Summary of Drude plasma energy, product of resistivity and mean free path and mean nearest-neighbour distance for crystals of space group Immm

Listed are 11 crystals of space group Immm with their Drude plasma energy, product of resistivity and mean free path and mean nearest-neighbour distance, as calculated by PBEsol in the unnamed plane-wave code.

```
crystal	Drude plasma energy (eV)	resistivity × mean free path (×10⁻¹⁶ Ω m²)	mean nearest-neighbour distance (Å)
CoW2B2	4.4	10.56	2.091
Ti2VC3	4.6	11.49	2.103
Nb2NiSi2	2.7	26.41	2.408
OsP2	7.2	8.68	2.434
Nb2CuSi2	4.1	14.08	2.444
Hf2AlSi2	4.4	15.42	2.546
Cu2Ag	8.6	7.54	2.559
Cu2Rh	5.6	7.31	2.568
NiRh2	6.0	4.90	2.574
PtRu2	7.0	6.28	2.637
PdRh2	6.9	4.36	2.672
```

- Values of the mean nearest-neighbour distance range from 2.091 Å for CoW2B2 to 2.672 Å for PdRh2.
- A larger product of resistivity and mean free path mostly goes with a smaller mean nearest-neighbour distance.
- One departure from this is found for Hf2AlSi2 compared with CoW2B2. The product of resistivity and mean free path is larger for Hf2AlSi2 (15.42 ×10⁻¹⁶ Ω m² against 10.56 ×10⁻¹⁶ Ω m²), but the mean nearest-neighbour distance is larger (2.546 Å against 2.091 Å).